Substitution energy and change in volume per atom for tellurium-doped crystals

This table gives the substitution energy and change in volume per atom of 9 tellurium-doped crystals. Every value was computed with PET-OMAD-S using UPET 0.3.1.

| crystal | crystal structure | defect | substitution energy (eV) | change in volume (%) |
|---|---|---|---|---|
| Ga2PN | P3m1 | Te-doped, cell of 36 atoms | 1.2 | 2.670 |
| Nb2CS | P6_3/mmc | Te-doped, cell of 32 atoms | 2.3 | 2.443 |
| AlGa2As2N | Imm2 | Te-doped, cell of 30 atoms | 0.5 | 1.851 |
| Ge3N4 | P6_3/m | Te-doped, cell of 28 atoms | 4.9 | 1.305 |
| Cd6Se5S | Cm | Te-doped, cell of 36 atoms | 0.5 | 1.106 |
| InAgSe2 | R-3m | Te-doped, cell of 52 atoms | 0.4 | 0.809 |
| InSb | wurtzite | Te-doped, cell of 36 atoms | −0.5 | 0.342 |
| WO3 | P4/nmm | Te-doped, cell of 32 atoms | 7.1 | 0.226 |
| Hf4CoIr3Sb4 | P-43m | Te-doped, cell of 24 atoms | 0.7 | 0.218 |

Here, change in volume per atom and substitution energy show no consistent connection. At 7.1 eV, the substitution energy of Te-doped WO3 is the highest listed. Te-doped InSb sits at the other end with −0.5 eV.

Each defect is neutral, and its energy assumes atoms exchanged with the pure elements.